The density and volume per atom of 10 crystals of two elements were calculated with PBEsol+D3 by means of GPAW. The values are reported in the table below. Unlike the other quantities, the mean atomic mass follows from the formula and is not a calculated result.

| crystal | structure | density (g/cm³) | volume per atom (Å³) | mean atomic mass (u) |
|---|---|---|---|---|
| FePt | P4/mmm | 15.88 | 13.1 | 125.5 |
| NbW | Cmmm | 14.42 | 15.9 | 138.4 |
| In3Sb | Cu3Au type | 7.54 | 25.7 | 116.6 |
| MoSe2 | P6_3/mmc | 7.35 | 19.1 | 84.6 |
| Ti3Sn | Fm-3m | 6.55 | 16.6 | 65.6 |
| CuI | zinc blende | 6.13 | 25.8 | 95.2 |
| CdSe | wurtzite | 5.86 | 27.1 | 95.7 |
| MgBr2 | CdI2 type | 3.99 | 25.6 | 61.4 |
| TiAl | WC type | 3.96 | 15.7 | 37.4 |
| CsH | rock salt | 3.79 | 29.3 | 67.0 |

The density tends to be higher where the mean atomic mass is higher. An exception is provided by CdSe and MoSe2. The mean atomic mass is higher for CdSe, at 95.7 u compared with 84.6 u, yet the density of CdSe is lower, at 5.86 g/cm³ compared with 7.35 g/cm³. The lower density of CdSe, whose atoms are the heavier, is explained by the volume per atom. For CdSe it amounts to 27.1 Å³, whereas for MoSe2 it is 19.1 Å³. Of all entries, the density of FePt is the highest, with 15.88 g/cm³. The density of CsH is the lowest, with 3.79 g/cm³.